## Computed density and lattice parameter a for a set of crystals of space group P4/mmm that contain fluorine

Table 1 gives calculated values of density and lattice parameter a for 7 crystals of space group P4/mmm that contain fluorine. The calculations used SevenNet-l3i5+D3(BJ) and were run in SevenNet. The mean atomic mass is included for reference. It is obtained from the formula rather than computed.

| crystal | mean atomic mass (u) | density (g/cm³) | a (Å) |
|---|---|---|---|
| CaF2 | 26.0 | 3.134 | 3.710 |
| Na2HF | 16.5 | 2.174 | 3.300 |
| K2CdBr2F2 | 55.5 | 3.386 | 4.573 |
| CsRbF2 | 64.1 | 4.801 | 4.996 |
| K2CdI2F2 | 68.9 | 3.796 | 4.695 |
| K2CdCl2F2 | 42.8 | 2.787 | 4.505 |
| RbLiMgF4 | 27.5 | 3.017 | 3.920 |

In most cases, a higher mean atomic mass goes with a larger lattice parameter a. The trend does not hold for K2CdI2F2 relative to CsRbF2. The mean atomic mass is higher for K2CdI2F2 (68.9 u) than for CsRbF2 (64.1 u). The lattice parameter a of K2CdI2F2 (4.695 Å) is nonetheless smaller than that of CsRbF2 (4.996 Å).